A survey of mean nearest-neighbour distance, minimum direct gap and density in crystals of three elements

For 9 crystals of three elements, we collect here the mean nearest-neighbour distance, minimum direct gap and density as calculated with LDA using CP2K.

| crystal | mean nearest-neighbour distance (Å) | minimum direct gap (eV) | density (g/cm³) |
|---|---|---|---|
| ScPO4 (I4_1/amd) | 1.6336 | 5.006 | 3.8 |
| Na3AsS4 (I-43m) | 2.4208 | 1.148 | 2.8 |
| ZnCd2Te3 (Imm2) | 2.6713 | 0.828 | 5.9 |
| Zn2TeSe (P3m1) | 2.4709 | 0.434 | 5.7 |
| ScTlS2 (P6_3/mmc) | 2.6870 | 1.476 | 6.1 |
| Zr3TiSe8 (P-43m) | 2.5802 | 0.213 | 5.9 |
| CaIn2O4 (spinel) | 2.1916 | 2.034 | 5.6 |
| Si2CO6 (C222) | 1.4718 | 7.467 | 2.7 |
| Na4SeS (P4/mmm) | 2.8068 | 2.111 | 2.4 |

Among these crystals, ScTlS2 has the highest density at 6.1 g/cm³, while Na4SeS has the lowest at 2.4 g/cm³. There is a general trend for the density to be lower where the minimum direct gap is larger. ScTlS2 does not fit this tendency: its minimum direct gap is larger than that of Zn2TeSe (1.476 eV against 0.434 eV), yet its density is higher (6.1 g/cm³ against 5.7 g/cm³).